## Calculated mean nearest-neighbour distance and density of crystals that contain ruthenium

For each of 6 crystals that contain ruthenium, the table gives the mean nearest-neighbour distance and density, computed with PBE using the VASP 6.6.1 code.

| crystal | structure | mean nearest-neighbour distance (Å) | density (g/cm³) |
|---|---|---|---|
| RuOs | Cmmm | 2.68 | 16.6 |
| Ru5Re | P-62m | 2.67 | 13.7 |
| CoRu3Mo2 | Cm | 2.63 | 11.0 |
| NiRu5 | P-3m1 | 2.62 | 11.7 |
| Ni7RuSi4 | P-3m1 | 2.34 | 7.6 |
| La2TiRuO6 | P4/mmm | 2.12 | 7.0 |

For density, RuOs sits at the upper end of the table with 16.6 g/cm³ and La2TiRuO6 at the lower end with 7.0 g/cm³. The mean nearest-neighbour distance and the density move together for most of these crystals, a larger mean nearest-neighbour distance generally coming with a higher density. The comparison of CoRu3Mo2 with NiRu5 goes against the trend. With 2.63 Å to 2.62 Å, CoRu3Mo2 has the larger mean nearest-neighbour distance, but with 11.0 g/cm³ to 11.7 g/cm³, its density is the lower of the two.